The table below lists the volume per atom and density of 9 crystals of space group I4/mmm, calculated with revPBE in VASP. No calculation lies behind the mean atomic mass, which is determined by the composition given in the formula.

| crystal | volume per atom (Å³) | mean atomic mass (u) | density (g/cm³) |
|---|---|---|---|
| Ta3Cu | 17.25 | 151.60 | 14.6 |
| Sb | 27.97 | 121.76 | 7.2 |
| Sn | 28.65 | 118.71 | 6.9 |
| SrCu2As2 | 20.04 | 72.91 | 6.0 |
| Ga | 19.50 | 69.72 | 5.9 |
| BaO2 | 17.98 | 56.44 | 5.2 |
| MoSi2 | 13.70 | 50.71 | 6.1 |
| Cu3O2 | 12.58 | 44.53 | 5.9 |
| H | 15.73 | 1.01 | 0.1 |

On the whole, the volume per atom follows the mean atomic mass. Where the mean atomic mass is higher, the volume per atom is usually larger too. Not every pair follows it, however. For Ta3Cu the mean atomic mass is 151.60 u and for SrCu2As2 it is 72.91 u, so Ta3Cu has the higher mean atomic mass, but its volume per atom of 17.25 Å³ is smaller than the 20.04 Å³ found for SrCu2As2. At 28.65 Å³, the volume per atom of Sn is the largest listed, whereas that of Cu3O2, at 12.58 Å³, is the smallest.